Calculations with PET-MAD-S 1.6 in UPET supply the volume per atom and formation energy of 12 crystals of four elements, and these values make up the table below.

| crystal | structure | volume per atom (Å³) | formation energy (eV/atom) |
|---|---|---|---|
| TiTaNbAl5 | P4/mmm | 16.375 | -0.3480 |
| Li2WGeTe6 | R3 | 26.553 | -0.2307 |
| Zn3Cd3Te2C2 | Cmm2 | 20.020 | 0.3553 |
| Ge3Sb2Te3Se3 | Cm | 29.311 | -0.0903 |
| ZrHf2NbN4 | P-6m2 | 11.408 | -1.7952 |
| Ba2Ag2BiAs | P-3m1 | 30.581 | -0.8601 |
| Na4SrCS | P-6m2 | 23.299 | -0.0519 |
| Ga2B3P2N3 | Cm | 10.292 | -0.4065 |
| ZrTiNb2Si4 | Pmmn | 16.043 | -0.4148 |
| KNaPdH4 | I-4m2 | 16.137 | -0.2866 |
| Cd3Hg2Se2S3 | R3m | 27.049 | -0.5712 |
| Sn2INF4 | Pmmm | 22.772 | -1.0785 |

The formation energy ranges from -1.7952 eV/atom for ZrHf2NbN4 to 0.3553 eV/atom for Zn3Cd3Te2C2. No consistent connection between the formation energy and the volume per atom can be discerned in these data. For the 3 crystals that contain nitrogen, the mean formation energy amounts to -1.0934 eV/atom, compared with -0.2776 eV/atom for the remainder of the table.

Calculations of this kind leave open whether every one of these crystals can be made, and some of them exist only on paper.